Mean nearest-neighbour distance and formation energy of crystals of space group P4/mmm

Using PBEsol in the unnamed plane-wave code, we computed the mean nearest-neighbour distance and formation energy of 12 crystals of space group P4/mmm. The table summarizes what came out. The mean atomic mass is listed for reference only. It is taken from the formula and was not calculated.

| crystal | mean nearest-neighbour distance (Å) | formation energy (eV/atom) | mean atomic mass (u) |
|---|---|---|---|
| Sr2MgZnF8 | 2.27 | -3.2743 | 34.74 |
| SrCaO2 | 2.48 | -2.8775 | 39.92 |
| Ba2TaBiO6 | 2.24 | -2.4528 | 76.06 |
| Ca2VSnO6 | 2.06 | -2.4293 | 34.58 |
| Zr2TiNbN4 | 2.22 | -1.6955 | 47.41 |
| ZrGeN2 | 2.27 | -0.6434 | 47.97 |
| Ti6ZnAlC2 | 2.23 | -0.5972 | 40.36 |
| Al2Pt9Ge | 2.73 | -0.5781 | 156.86 |
| Pd4SiGe | 2.46 | -0.5708 | 87.73 |
| CaCdAsH | 2.43 | -0.3124 | 57.10 |
| Ti2Al5W | 2.74 | -0.2841 | 51.81 |
| Pt2B | 2.32 | -0.1056 | 133.66 |

Of the crystals listed, Pt2B has the highest formation energy (-0.1056 eV/atom) and Sr2MgZnF8 has the lowest formation energy (-3.2743 eV/atom). In most rows, a higher formation energy is paired with a higher mean atomic mass. Treat this as a tendency, not a rule.

A counterexample: Ti6ZnAlC2 (formation energy -0.5972 eV/atom, mean atomic mass 40.36 u) and Ba2TaBiO6 (formation energy -2.4528 eV/atom, mean atomic mass 76.06 u). The formation energy of Ti6ZnAlC2 is higher, yet its mean atomic mass is lower. The mean formation energy is -2.5865 eV/atom among the 3 crystals that contain oxygen and -0.8957 eV/atom among those that do not. Al2Pt9Ge and Pd4SiGe have nearly the same formation energy (-0.5781 eV/atom and -0.5708 eV/atom), but clearly different mean atomic mass: 156.86 u against 87.73 u.